Listed are 9 crystals of the Cu3Au type together with their densities of states near the Fermi level. The values were calculated in FLEUR with PBEsol+SOC. The calculations start from structures that had already been relaxed at the PBEsol level. Unlike the other columns, the mean atomic mass is obtained from the formula alone and not from the calculations.

\begin{tabular}{lrr}
\hline
crystal & mean atomic mass (u) & DOS within 0.2 eV of the Fermi level (states/eV per atom) \\
\hline
ScPd3 & 91 & 0.657 \\
InAu3 & 176 & 0.321 \\
ScIn3 & 97 & 0.493 \\
Au3Pb & 200 & 0.342 \\
ScGa3 & 64 & 0.410 \\
Pt3Pb & 198 & 0.326 \\
RhRu3 & 102 & 0.947 \\
ScAl3 & 31 & 0.316 \\
ZnAu3 & 164 & 0.333 \\
\hline
\end{tabular}

The values of the mean atomic mass and of the density of states near the Fermi level appear largely unrelated in the present selection. Going down the group in the series ScAl3 0.316 states/eV per atom, ScGa3 0.410 states/eV per atom, ScIn3 0.493 states/eV per atom, the density of states near the Fermi level rises at each step.